Here we look at 8 sheets that contain selenium. For each one, the band gap, ionisation energy and electron affinity were computed with HSE06@PBE, using GPAW, and the results are collected in the table. The geometry of each crystal comes from an earlier relaxation with r2SCAN+rVV10, a separate method.

```
crystal              form  band gap (eV)  ionisation energy (eV)  electron affinity (eV)
MoSe2            2 layers           1.74                     5.3                   3.568
BiSb5Te6Se3  single layer           1.08                     5.2                   4.147
Ge2Sb2Se5        2 layers           0.55                     5.1                   4.550
WMoTe3Se         2 layers           1.43                     5.0                   3.587
GeSnSeS          2 layers           1.31                     5.0                   3.695
SnSe             3 layers           1.22                     4.7                   3.475
Ge2TeSe          2 layers           1.19                     4.5                   3.276
Sn2TeSe      single layer           1.27                     4.4                   3.174
```

Scanning the ionisation energy column, you will find the largest value for MoSe2, at 5.3 eV, and the smallest for Sn2TeSe, at 4.4 eV. As a rough rule, crystals with a higher ionisation energy also tend to have a larger electron affinity. Not every pair follows this rule. MoSe2 has a higher ionisation energy than Ge2Sb2Se5 (5.3 eV against 5.1 eV), yet its electron affinity is smaller: 3.568 eV against 4.550 eV. Averaged over the 3 crystals that contain tin, the ionisation energy is 4.7 eV, compared with 5.0 eV for the remaining crystals.